Poisson's ratio and elastic constant C11 for a set of crystals of space group P-6m2

The table lists the Poisson's ratio and elastic constant C11 of 13 crystals of space group P-6m2. All values were calculated with EAM in LAMMPS 22 Jul 2025.

```
crystal   Poisson's ratio  C11 (GPa)
CoNi4Pd5             0.36      238.2
Co2NiCu              0.32      262.8
Al3Cu5               0.44      136.5
FeCo2Ni              0.35      247.3
Co2AgPd              0.36      249.4
CoNi2Pd              0.34      241.0
Fe3Pd                0.36      194.8
Co2CuAg              0.36      201.4
Co3Cu                0.33      251.5
Fe2CoPd              0.37      221.9
NiCu6Pt              0.32      241.4
Co2NiPd              0.34      254.2
Co5Cu3               0.33      242.9
```

Co2NiCu has the highest elastic constant C11 in the table, at 262.8 GPa. Al3Cu5 has the lowest, at 136.5 GPa. Where the Poisson's ratio is higher, the elastic constant C11 is mostly lower. Co2AgPd has a higher Poisson's ratio than CoNi2Pd, at 0.36 against 0.34. Yet its elastic constant C11 is higher, at 249.4 GPa against 241.0 GPa. Split the table into the 10 crystals that contain cobalt and the rest. The mean elastic constant C11 is 241.1 GPa for the first group and 190.9 GPa for the second.